### Formation energy and lattice parameter a of crystals of space group R3m that contain selenium

For 8 crystals of space group R3m that contain selenium, the formation energy and lattice parameter a given below were calculated with vdW-DF-C09 using SIESTA 5.4.2. The column for mean atomic mass reflects the formula alone, not the calculations.

```
crystal    formation energy (eV/atom)   a (Å)  mean atomic mass (u)
MgCdSe2                       -0.8861  4.2617                    74
Al2TeSe                       -0.5129  3.9319                    65
Ga2TeSe                       -0.4250  3.9582                    87
In2TeSe                       -0.3789  4.1949                   109
InSbTeSe2                     -0.3178  4.1481                   104
BiSbTe2Se                     -0.2608  4.2762                   133
Sb2Te2Se                      -0.1788  4.2547                   116
Cu5SeS4                       -0.1659  3.6435                    52
```

Crystals with a larger lattice parameter a generally have a higher mean atomic mass. Although the lattice parameter a of MgCdSe2 is larger than that of In2TeSe (4.2617 Å against 4.1949 Å), its mean atomic mass is lower (74 u against 109 u). The lattice parameter a ranges from 3.6435 Å for Cu5SeS4 to 4.2762 Å for BiSbTe2Se.